### Calculated density of states near the Fermi level and lattice parameter b, crystals of space group Pm that contain silicon

For 11 crystals of space group Pm that contain silicon I ran PBEsol calculations in the unnamed code. The table gives the resulting density of states near the Fermi level and lattice parameter b.

```
crystal      DOS within 0.2 eV of the Fermi level (states/eV per atom)  b (Å)
Ni2Pt2Si3Ge                                                       0.24  3.475
ZrHf2TiSi4                                                        0.26  3.727
CoPt3Si2Ge2                                                       0.29  3.550
Ni3IrSiGe3                                                        0.30  3.435
Ni3PdSi3Ge                                                        0.31  3.406
CoPt3SiGe3                                                        0.31  3.604
CoPdSiGe                                                          0.32  3.289
Co2IrRuSi4                                                        0.37  2.936
Hf2TiNbSi4                                                        0.42  3.704
HfTaSiGe                                                          0.50  3.778
Ti3V2WSi2                                                         1.13  3.266
```

The density of states near the Fermi level is highest for Ti3V2WSi2, with 1.13 states/eV per atom, and lowest for Ni2Pt2Si3Ge, with 0.24 states/eV per atom. The lattice parameter b and the density of states near the Fermi level show no clear connection here.